In this example, 11 films that contain zinc are compared. Their ionisation energy, electron affinity, mean nearest-neighbour distance and surface energy were calculated with PBEsol, using the unnamed plane-wave code.

```
crystal,crystal structure,film,ionisation energy (eV),electron affinity (eV),mean nearest-neighbour distance (Å),surface energy (J/m²)
Ba3ZnN2O(110),P4/mmm,5.7 Å,2.1,1.44,2.2179,0.321
MgZnO2(10-10),R-3m,5.2 Å,4.1,3.39,1.9117,1.759
MgZn2N2(11-20),P-3m1,8.3 Å,4.8,4.72,2.0432,1.788
MgZnHgTe3(100),Imm2,4.5 Å,5.3,3.56,2.6551,0.238
ZnTe(110),zinc blende,4.3 Å,5.4,3.04,2.5537,0.280
ZnBeTe2(110),I-42d,6.2 Å,5.4,4.04,2.4280,0.432
Zn3Hg2S5(11-20),R3m,7.8 Å,5.9,4.42,2.3256,0.301
Zn2Cd2SeS3(11-20),R3m,8.0 Å,5.9,4.12,2.3639,0.397
Zn2Cd2HgS5(11-20),R3m,8.0 Å,6.0,4.34,2.3715,0.334
Mg2ZnCd2S5(100),Imm2,8.0 Å,6.1,3.91,2.3854,0.511
TiZnO3(0001),R-3,18.4 Å,6.4,3.32,1.8915,0.623
```

As a rule, crystals with a higher surface energy are seen to have a smaller mean nearest-neighbour distance, although there are exceptions. The trend does not hold everywhere. Compared with Zn3Hg2S5(11-20), ZnBeTe2(110) has a higher surface energy (0.432 J/m² against 0.301 J/m²), but its mean nearest-neighbour distance is larger (2.4280 Å against 2.3256 Å). The 4 crystals that contain magnesium have a mean surface energy of 1.074 J/m². For the others, a mean of 0.384 J/m² is found.